**Mean nearest-neighbour distance and density across a set of crystals of space group Cm**

The entries of the following table give the mean nearest-neighbour distance and density of 10 crystals of space group Cm, as computed with PET-OMAD-S in UPET 0.3.1. The mean atomic mass given in the table is not a calculated result but follows directly from the chemical formula.

| crystal | mean atomic mass (u) | mean nearest-neighbour distance (Å) | density (g/cm³) |
|---|---|---|---|
| Al3InAsP3 | 45.5 | 2.397 | 3.41 |
| Si2Sn | 58.3 | 2.428 | 3.98 |
| Al5GaP6 | 32.5 | 2.363 | 2.65 |
| Zn2Cd3Te2S3 | 81.9 | 2.466 | 5.31 |
| Al2BAsN4 | 24.5 | 1.761 | 4.30 |
| Si7Sn | 39.4 | 2.378 | 3.04 |
| GaIn3Te3Se | 109.5 | 2.921 | 6.79 |
| Al3Ga3SbN5 | 40.2 | 1.960 | 5.04 |
| Mg6Te3Se2S | 59.9 | 2.591 | 3.45 |
| Sc3Al2BN6 | 23.6 | 1.832 | 3.29 |

Of the crystals listed, GaIn3Te3Se has the largest mean nearest-neighbour distance (2.921 Å), while the smallest mean nearest-neighbour distance belongs to Al2BAsN4 (1.761 Å). On the whole, the mean nearest-neighbour distance follows the mean atomic mass, with crystals of higher mean atomic mass mostly showing a larger mean nearest-neighbour distance. A counterexample is provided by Zn2Cd3Te2S3, whose mean atomic mass of 81.9 u is higher than the 59.9 u of Mg6Te3Se2S, while its mean nearest-neighbour distance of 2.466 Å is smaller than that of Mg6Te3Se2S, which is 2.591 Å.